**Calculated electron affinity and minimum direct gap of single layers**

Calculated values of electron affinity and minimum direct gap are given for 12 single layers. All calculations were carried out in VASP 6.6.1 at the LAK level.

| crystal | electron affinity (eV) | minimum direct gap (eV) |
|---|---|---|
| Sc2Pb2S5 | 5.5 | 2.2 |
| Hf2TiSe3S3 | 5.2 | 1.2 |
| SnSe2 | 5.1 | 1.7 |
| AgF | 4.8 | 2.1 |
| LiBrO4 | 4.5 | 4.6 |
| InTe | 3.9 | 1.7 |
| GaTe | 3.7 | 2.0 |
| GaP | 3.6 | 2.8 |
| AlTe | 3.1 | 2.2 |
| ZnCl2 | 2.9 | 5.5 |
| LiBr | 1.6 | 6.3 |
| BN | 1.0 | 5.5 |

When the crystals are compared in pairs, the one with the larger electron affinity usually has the smaller minimum direct gap. Compare Sc2Pb2S5 and InTe: the electron affinity is larger for Sc2Pb2S5 (5.5 eV against 3.9 eV), whereas the minimum direct gap of Sc2Pb2S5 is larger (2.2 eV against 1.7 eV). This does not follow the tendency. Similarly, the results for LiBrO4 and AlTe do not fit the tendency. With 4.5 eV and 3.1 eV, respectively, the electron affinity is larger for LiBrO4, but the minimum direct gap of LiBrO4, 4.6 eV, is larger than that of AlTe, 2.2 eV. The 3 crystals that contain tellurium have a mean minimum direct gap of 2.0 eV, against 3.5 eV for the rest. The minimum direct gaps range from 1.2 eV for Hf2TiSe3S3 to 6.3 eV for LiBr.